We ran PBE+D3(BJ) calculations in Quantum ESPRESSO on 15 point defects in crystals that contain gallium, and the table shows the resulting defect formation energy and gap between filled and empty levels.

```
crystal      crystal structure                                                                                                 defect  defect formation energy (eV)  gap between filled and empty levels (eV)
GaIn3Te4                  P3m1                                                                       O interstitial, cell of 33 atoms                         -1.00                                      0.35
GaInS2                     R3m                                                                    Ga-on-In antisite, cell of 28 atoms                         -0.42                                      0.97
Ga3InSe3S                 P3m1                                                                    Ga-on-In antisite, cell of 32 atoms                         -0.32                                      0.73
Ga2In2SeS3                P3m1  Ga-on-In antisite (next to 1 In and 3 Se), +1.5% biaxial strain in the (0001) plane, cell of 32 atoms                         -0.28                                      0.60
GaInSeS                  P-6m2                                                                     Se-on-S antisite, cell of 32 atoms                          0.21                                      0.60
Ga2In2TeSe3               P3m1                     Ga vacancy (site 2 of 2), −3% biaxial strain in the (0001) plane, cell of 31 atoms                          1.73                                      0.00
GaIn3Se2S2                P3m1                                                             Se vacancy (site 2 of 2), cell of 31 atoms                          1.95                                      0.53
GaInSe2                 P6_3mc                                                            Se vacancy (next to 3 In), cell of 31 atoms                          2.01                                      0.46
GaIn3Se4                  P3m1                                                             Se vacancy (site 1 of 4), cell of 31 atoms                          2.19                                      0.41
Ga3In5Se5S3                 Cm                                                             Se vacancy (site 4 of 5), cell of 31 atoms                          2.39                                      0.68
GaIn3Te2Se2               P3m1                                                            Se vacancy (next to 3 In), cell of 31 atoms                          2.43                                      0.16
GaInTeSe                 P-6m2                                                                           Se vacancy, cell of 31 atoms                          2.47                                      0.24
Ga3InSe4                  P3m1                                                             Ga vacancy (site 1 of 3), cell of 31 atoms                          2.47                                      0.00
Ga3InS4                   P3m1                                                             Ga vacancy (site 1 of 3), cell of 31 atoms                          2.64                                      0.00
Ga4TeSeS2                 P3m1                                                              S vacancy (site 1 of 2), cell of 31 atoms                          3.36                                      0.00
```

On the whole, the defect formation energy runs against the gap between filled and empty levels: where the gap between filled and empty levels is larger, the defect formation energy tends to be lower. The tendency does not hold for the Se vacancy in Ga3In5Se5S3 and the O interstitial in GaIn3Te4. Although the gap between filled and empty levels of the Se vacancy in Ga3In5Se5S3 is larger (0.68 eV against 0.35 eV), its defect formation energy is higher than that of the O interstitial in GaIn3Te4 (2.39 eV against -1.00 eV). The defect formation energy ranges from -1.00 eV for the O interstitial in GaIn3Te4 up to 3.36 eV for the S vacancy in Ga4TeSeS2. All defects here are neutral, and the energies are given for atoms exchanged with the pure elements.